This table collects 12 films with (0001) faces. Their ionisation energy and electron affinity were calculated with GPAW 26.7.0 at the PBE level. The structures used here were relaxed beforehand with PBEsol.

| crystal | crystal structure | film | ionisation energy (eV) | electron affinity (eV) |
|---|---|---|---|---|
| C(0001) | P6_3/mmc | 6.2 Å, H-capped | 3.54 | 1.0 |
| Al2O3(0001) | R-3c | 4.3 Å | 5.51 | 2.1 |
| Na3Bi(0001) | P6_3/mmc | 19.3 Å | 2.81 | 2.8 |
| AlGaO3(0001) | R-3 | 8.8 Å | 6.59 | 2.8 |
| CaPb2Sb2(0001) | – | 8 Å, Pb at the surface | 3.23 | 3.2 |
| CaCd2Sb2(0001) | – | 8 Å, Cd at the surface | 4.08 | 3.4 |
| Si(0001) | P6_3/mmc | 15.8 Å, H-capped | 4.41 | 3.7 |
| SiO2(0001) | P3_121 | 5.4 Å | 8.25 | 4.7 |
| Ge3N4(0001) | P6_3/m | 7.7 Å | 5.92 | 5.1 |
| In2O3(0001) | R-3c | 7.3 Å | 6.86 | 5.2 |
| Mg2Pt3O8(0001) | R-3m | 9.7 Å | 7.25 | 5.5 |
| In2S3(0001) | R-3c | 11.7 Å | 6.71 | 5.8 |

On the whole, ionisation energy and electron affinity rise together here: a higher ionisation energy usually comes with a larger electron affinity. The trend does not hold for Al2O3(0001) and CaPb2Sb2(0001). Al2O3(0001) has a higher ionisation energy than CaPb2Sb2(0001) (5.51 eV and 3.23 eV). Its electron affinity of 2.1 eV is still smaller than the 3.2 eV of CaPb2Sb2(0001).

AlGaO3(0001) likewise does not follow the tendency when set against Si(0001). With 6.59 eV, its ionisation energy is higher than the 4.41 eV of Si(0001), while its electron affinity is smaller, at 2.8 eV compared with 3.7 eV. For AlGaO3(0001) and In2S3(0001) the ionisation energy is almost the same (6.59 eV versus 6.71 eV), yet the electron affinity of AlGaO3(0001) is 2.8 eV and that of In2S3(0001) is 5.8 eV. Among the crystals in the table, In2S3(0001) has the largest electron affinity at 5.8 eV, and C(0001) has the smallest at 1.0 eV.